# How crystals of space group P4/mmm compare: maximum zone-centre phonon frequencies without LO shift

Quantum ESPRESSO was used to compute the maximum zone-centre phonon frequencies without LO shift of 10 crystals of space group P4/mmm with PBEsol. The table collects the results. No calculation went into the mean atomic mass. The formula determines it.

| crystal | max. phonon at Γ, no LO shift (cm⁻¹) | mean atomic mass (u) |
|---|---|---|
| Fe2PdRu | 241 | 79.8 |
| TaNbW2 | 243 | 160.4 |
| MgCdS2 | 275 | 50.2 |
| CsBr2F | 275 | 77.9 |
| Rb2PtCl4 | 332 | 72.5 |
| Ca2SO | 366 | 32.1 |
| Al4CuRh5 | 406 | 68.6 |
| Li2GaPTe | 418 | 48.4 |
| YSc2InN4 | 522 | 43.7 |
| SrNb2O6 | 856 | 41.0 |

Crystals with a higher maximum zone-centre phonon frequency without LO shift mostly have a lower mean atomic mass. The rule is not strict, though. Li2GaPTe and Ca2SO go against the trend. The maximum zone-centre phonon frequency without LO shift is 418 cm⁻¹ for Li2GaPTe and 366 cm⁻¹ for Ca2SO. But the mean atomic mass is 48.4 u for Li2GaPTe and 32.1 u for Ca2SO, so it is higher for Li2GaPTe. Fe2PdRu and TaNbW2 nearly match in maximum zone-centre phonon frequency without LO shift (241 cm⁻¹ and 243 cm⁻¹). Their mean atomic mass values, 79.8 u and 160.4 u, are far apart. SrNb2O6 has the highest maximum zone-centre phonon frequency without LO shift in the table, at 856 cm⁻¹. Fe2PdRu has the lowest, at 241 cm⁻¹.